### Mean nearest-neighbour distance and shear modulus across crystals that contain magnesium

For 8 crystals that contain magnesium, mean nearest-neighbour distance and shear modulus were calculated with MEAM in LAMMPS 22 Jul 2025 and are tabulated below.

| crystal | structure | mean nearest-neighbour distance (Å) | shear modulus (GPa) |
|---|---|---|---|
| MgAl4 | C2/m | 2.87 | 24.71 |
| Li5Mg3 | Cmmm | 2.93 | 11.13 |
| LiMg | CsCl type | 2.95 | 14.36 |
| LiMg2 | P-6m2 | 3.04 | 9.17 |
| LiMg3 | Fm-3m | 3.06 | 14.07 |
| LiMg2 | P-3m1 | 3.06 | 10.81 |
| LiMg2 | P-62m | 3.12 | 10.56 |
| YMg | P-6m2 | 3.27 | 20.87 |

Sorting by mean nearest-neighbour distance reveals no consistent pattern in the shear modulus. Extremes of mean nearest-neighbour distance: YMg at 3.27 Å and MgAl4 at 2.87 Å.